### Worked example with crystals that contain nickel: net spin moments per atom

In this example, GPAW and RPBE were used to calculate the net spin moments per atom for 18 crystals that contain nickel, and the results are collected in the table below. These calculations start from structures that had already been relaxed with PBEsol. The column with the mean atomic mass is worked out from the formula and is not an output of the calculations.

| crystal | structure | net moment per atom (μB) | mean atomic mass (u) |
|---|---|---|---|
| FeNi | P4/mmm | 1.609 | 57 |
| FeNi | R-3m | 1.552 | 57 |
| MnCoNiPd | Pmm2 | 1.549 | 70 |
| Fe2Co3Ni3 | R-3m | 1.534 | 58 |
| Mn2CoNiSi2 | P-3m1 | 0.798 | 47 |
| NiPt2 | fluorite | 0.550 | 150 |
| CoNiCu2 | P4mm | 0.516 | 61 |
| NiPd | P4mm | 0.498 | 83 |
| NiPd | P4/mmm | 0.449 | 83 |
| TlFeNiTeS | C222_1 | 0.431 | 96 |
| TlFeNiS2 | I-4m2 | 0.426 | 77 |
| VNiPt | P4/nmm | 0.275 | 102 |
| NaNiO2 | R-3m | 0.250 | 28 |
| CaCoNiAs2 | I-4m2 | 0.198 | 62 |
| Li3Ni3AgO8 | R-3m | 0.186 | 29 |
| NiAg | R-3m | 0.127 | 83 |
| Co5Ni3SiGe3 | P3m1 | 0.109 | 60 |
| Al5Ni2AgRu | Pmm2 | 0.065 | 51 |

Looking down the column, FeNi (P4/mmm) has the largest net spin moment per atom in the table (1.609 μB), while Al5Ni2AgRu has the smallest (0.065 μB). Next, look at mean atomic mass against net spin moment per atom. Here the values do not follow any clear pattern. Here is another way to group the data. Taking only the 5 crystals that contain iron, the mean net spin moment per atom is 1.110 μB. All the others give 0.428 μB.